This table covers 9 crystals with the zinc-blende structure. Their elastic constant C44, density, estimated Vickers hardness and longitudinal speed of sound were calculated in GPAW at the PBE level.

```
crystal	C44 (GPa)	density (g/cm³)	estimated Vickers hardness (GPa)	longitudinal speed of sound (km/s)
InN	78.31	6.69	7.85	5.4
BAs	144.78	5.10	18.95	7.7
AlP	60.34	2.30	7.07	7.9
GaP	62.00	3.93	7.41	6.1
BP	184.39	2.94	24.42	11.3
SiSn	46.38	4.37	5.65	4.9
AlN	176.15	3.17	17.89	10.5
InP	41.99	4.60	4.79	4.7
SiGe	66.69	3.78	8.33	6.3
```

In this set, the density is highest for InN (6.69 g/cm³) and lowest for AlP (2.30 g/cm³). Broadly, a higher density goes with a lower longitudinal speed of sound in this set. InN runs against this trend: its density is higher than that of InP (6.69 g/cm³ against 4.60 g/cm³), yet its longitudinal speed of sound, at 5.4 km/s, is higher than the 4.7 km/s of InP. The 4 crystals that contain phosphorus have a mean density of 3.44 g/cm³, the others 4.62 g/cm³.